We take 11 crystals of space group Cm and compare their band gaps, calculated with optB88-vdW using SIESTA. Keep in mind where the structures come from. They were relaxed earlier with PBEsol. Do not count the mean atomic mass among the results. You can work it out from the formula.

| crystal | mean atomic mass (u) | band gap (eV) |
|---|---|---|
| Al3Ga2InAs6 | 65.4 | 0.9 |
| Sc2Al3BN6 | 22.1 | 1.8 |
| SiGe | 50.4 | 0.6 |
| Hf2Nb3CN4 | 70.4 | 0.0 |
| GaInSbP | 84.3 | 0.0 |
| Al3Ga2InAs5P | 61.7 | 1.0 |
| AlBN2 | 16.5 | 2.4 |
| YSc2Al3N6 | 28.7 | 2.8 |
| AlGaIn2O6 | 42.2 | 2.0 |
| Sc2Ge2Te3Se2 | 86.2 | 0.5 |
| Al3Ga2InP6 | 43.4 | 1.6 |

The mean band gap is 1.8 eV for the 7 crystals that contain aluminium. It is 0.3 eV for the others in the table. The mean atomic mass and the band gap tend to move in opposite directions in this table. A crystal with a higher mean atomic mass will most often have a smaller band gap. A few may break the pattern. Here is a case that breaks the rule. Sc2Ge2Te3Se2 has a mean atomic mass of 86.2 u, Hf2Nb3CN4 one of 70.4 u. So the mean atomic mass is higher for Sc2Ge2Te3Se2. Its band gap is 0.5 eV, though, and that is larger than 0.0 eV for Hf2Nb3CN4.